What follows is a set of 11 films with (110) faces, with the band gap and electron affinity of each worked out by calculation with PBE+D3(BJ) in CP2K. Before any of these values were calculated, the structures were relaxed using PBEsol.

| crystal | crystal structure | film | band gap (eV) | electron affinity (eV) |
|---|---|---|---|---|
| Rb4HCl3(110) | P4/mmm | 16.1 Å | 3.104 | 0.831 |
| NaF(110) | rock salt | 9.8 Å | 4.929 | 1.293 |
| Mg3ZnO4(110) | P4/mmm | 4.2 Å | 2.325 | 2.587 |
| MgO(110) | rock salt | 22.3 Å | 2.137 | 2.630 |
| LiAgTe(110) | half-Heusler | 4.6 Å | 1.484 | 2.940 |
| LiZnN(110) | half-Heusler | 10.3 Å | 0.653 | 3.068 |
| MgS(110) | rock salt | 7.3 Å | 1.660 | 3.772 |
| ZnSe2(110) | Pa-3 | 6.6 Å | 0.759 | 4.272 |
| GaP(110) | zinc blende | 13.5 Å | 0.936 | 4.367 |
| AlCuSe2(110) | I-42d | 5.9 Å | 0.661 | 4.848 |
| BAs(110) | zinc blende | 11.8 Å | 0.191 | 4.863 |

The electron affinity and the band gap pull in opposite directions for most of these crystals, a larger electron affinity generally coming with a smaller band gap. One pair that breaks the pattern is GaP(110) and LiZnN(110). Although GaP(110) has a larger electron affinity (4.367 eV, compared with 3.068 eV for LiZnN(110)), its band gap is larger (0.936 eV, compared with 0.653 eV). The electron affinity spans the range from 0.831 eV for Rb4HCl3(110) to 4.863 eV for BAs(110).